This step of the workflow collects the volume per atom and density of states near the Fermi level of 10 crystals of space group P6/mmm, each calculated with WC using SIESTA 5.4.2.

| crystal | volume per atom (Å³) | DOS within 0.2 eV of the Fermi level (states/eV per atom) |
|---|---|---|
| Li4CuAsF3 | 12.393 | 0.5 |
| LaFe3Sn2 | 18.822 | 0.9 |
| TiB2 | 8.461 | 0.1 |
| SrPd5 | 18.121 | 0.9 |
| YZn5 | 16.088 | 0.3 |
| LiC6 | 8.727 | 0.2 |
| WSi2 | 13.964 | 0.4 |
| YZn3C2 | 12.693 | 0.4 |
| MgCu2 | 13.914 | 0.3 |
| ZrC2 | 9.556 | 0.3 |

As a general tendency, the volume per atom and the density of states near the Fermi level rise together: crystals whose volume per atom is larger usually have a higher density of states near the Fermi level. Li4CuAsF3 and YZn5 are one counterexample. The volume per atom of YZn5 (16.088 Å³) is larger than that of Li4CuAsF3 (12.393 Å³), but the density of states near the Fermi level of YZn5 (0.3 states/eV per atom) is lower than that of Li4CuAsF3 (0.5 states/eV per atom).